Data on crystals that contain phosphorus: formation energy, density and volume per atom

Listed here are 9 crystals that contain phosphorus together with their formation energy, density and volume per atom, which were computed with PET-MAD-S 1.6 using UPET. The mean atomic mass listed in the table is not a result of the calculations but follows directly from the chemical formula.

```
crystal,formation energy (eV/atom),density (g/cm³),mean atomic mass (u),volume per atom (Å³)
GaIn3As2P2 (Cm),-0.381,5.1,78.25,25.6
Hf3Ga2PC4 (R3m),-0.327,9.8,75.39,12.8
Al2In2As3P (Cm),-0.476,4.5,67.42,24.9
AlGa4SbP4 (Cm),-0.469,4.2,55.15,21.8
In4B3P7 (R3m),0.025,4.4,50.61,19.3
Al2Ga4P3N3 (Pm),-0.555,4.3,38.98,15.2
Zn2GaPN4 (I-4),-0.634,5.6,35.94,10.6
Ca3PN (Pnma),-1.250,2.6,33.04,20.8
AlBPN (P3m1),-0.630,3.0,20.69,11.5
```

The density ranges from 2.6 g/cm³ for Ca3PN up to 9.8 g/cm³ for Hf3Ga2PC4. In general, a higher density goes along with a higher mean atomic mass in this set.

The tendency does not hold for every pair. Zn2GaPN4 has the higher density (5.6 g/cm³ against 4.2 g/cm³ for AlGa4SbP4), yet its mean atomic mass of 35.94 u is lower than that of AlGa4SbP4, at 55.15 u. The lower density of AlGa4SbP4 compared with Zn2GaPN4, despite its heavier atoms, follows from the space those atoms occupy: the volume per atom is 21.8 Å³ for AlGa4SbP4 and 10.6 Å³ for Zn2GaPN4. Since density is mean atomic mass over volume per atom, the extra room outweighs the extra mass. For the 5 crystals that contain gallium, the mean density comes to 5.8 g/cm³, and for the others to 3.6 g/cm³.